### Comparing density and volume per atom in crystals that contain tin

This table collects calculated values for 12 crystals that contain tin. The properties shown are density and volume per atom, and every value comes from r2SCAN+SOC calculations in the unnamed code.

\begin{tabular}{lrrr}
\hline
crystal & structure & density (g/cm³) & volume per atom (Å³) \\
\hline
LiZnAuSn & F-43m & 9.3 & 17.34 \\
SnSF2 & P4/mmm & 3.8 & 20.58 \\
Si11Sn & P3m1 & 2.8 & 21.23 \\
Cu2ZnSnSe4 & I-42m & 5.6 & 23.10 \\
Si2Ge5Sn & P3m1 & 4.8 & 23.46 \\
PbSnS2 & R-3m & 6.4 & 25.43 \\
ThSn3 & Cu3Au type & 9.1 & 26.71 \\
AuSn & P6\_3/mmc & 9.7 & 27.10 \\
CdCu2SnTe4 & Aem2 & 5.9 & 30.47 \\
Sn6Te5Se & C2/m & 6.3 & 31.43 \\
CdAg2SnTe4 & I-42m & 5.8 & 34.01 \\
Cs2SnI6 & Fm-3m & 4.6 & 46.21 \\
\hline
\end{tabular}

Of all the crystals in the table, Cs2SnI6 has the largest volume per atom, at 46.21 Å³, and LiZnAuSn has the smallest volume per atom, at 17.34 Å³. The volume per atom and the density show no clear connection in these results. Let us recall how density is found. We take the mean atomic mass in u, divide it by the volume per atom in Å³, and multiply by 1.6605. The result is the density in g/cm³.